Bulk modulus, Poisson's ratio and Young's modulus of crystals of space group P2/m

The bulk modulus, Poisson's ratio and Young's modulus shown for these 9 crystals of space group P2/m come from PBE+D3(BJ) calculations run in GPAW 26.7.0.

| crystal | bulk modulus (GPa) | Poisson's ratio | Young's modulus (GPa) |
|---|---|---|---|
| CdPbI4 | 15 | 0.290 | 19.4 |
| ScAgBr4 | 17 | 0.319 | 18.3 |
| ScAgI4 | 17 | 0.297 | 20.7 |
| ZrHfSe4 | 37 | 0.205 | 65.1 |
| GeSnSe2S2 | 39 | 0.252 | 57.6 |
| HfPtS4 | 42 | 0.247 | 63.4 |
| ZrPtS4 | 42 | 0.246 | 64.6 |
| PtSnS4 | 46 | 0.227 | 75.1 |
| TiPtS4 | 46 | 0.236 | 73.7 |

As a rule, the Young's modulus is higher where the bulk modulus is higher, with some exceptions. HfPtS4 runs against this: its bulk modulus is higher than that of ZrHfSe4 (42 GPa against 37 GPa), yet its Young's modulus is lower (63.4 GPa against 65.1 GPa). A mean bulk modulus of 43 GPa holds for the 5 crystals that contain sulfur, and one of 22 GPa for the others.